Crystals that contain sodium, maximum atomic spin moments

For 16 crystals that contain sodium, the table gives the maximum atomic spin moments as calculated with r2SCAN in VASP. Before these calculations, the structures were relaxed with PBE+U. The column of mean atomic mass is derived from the formula and is not a result of the calculations.

```
crystal,structure,mean atomic mass (u),max. spin moment of an atom (μB)
NaZrCoF7,Cmcm,30.61,2.76
NaNbCoO4,P4_322,34.12,2.66
NaBe3CoF9,Cc,20.00,2.79
NaCaVF6,P-31c,25.33,1.85
Na3LiNiO3,Cc,22.82,1.44
Na6Cr7O14,R-3,26.89,2.88
Na6FeB4O10,P-1,18.91,3.66
Na3MnNi3O8,R-3m,28.53,2.89
NaNiHg2F7,Imma,55.99,1.77
Na2Y2V3O10,I4/mmm,31.57,1.00
NaCo3F7,C2/c,30.25,2.78
Na2MnOF4,Cmc2_1,24.11,2.77
Na2CaCo2F8,R-3m,27.38,2.71
NaCr3Fe2O8,R-3m,29.90,3.95
NaCrAg2F6,P2_1/c,40.47,2.87
NaTi2V3O8,Cm,28.54,2.34
```

In the table, NaCr3Fe2O8 has the largest maximum atomic spin moment, at 3.95 μB, and Na2Y2V3O10 has the smallest maximum atomic spin moment, at 1.00 μB. Between the mean atomic mass and the maximum atomic spin moment there is no clear relation in this data. Of the crystals in the table, 3 contain vanadium. Their mean maximum atomic spin moment is 1.73 μB, against 2.76 μB for the remaining ones.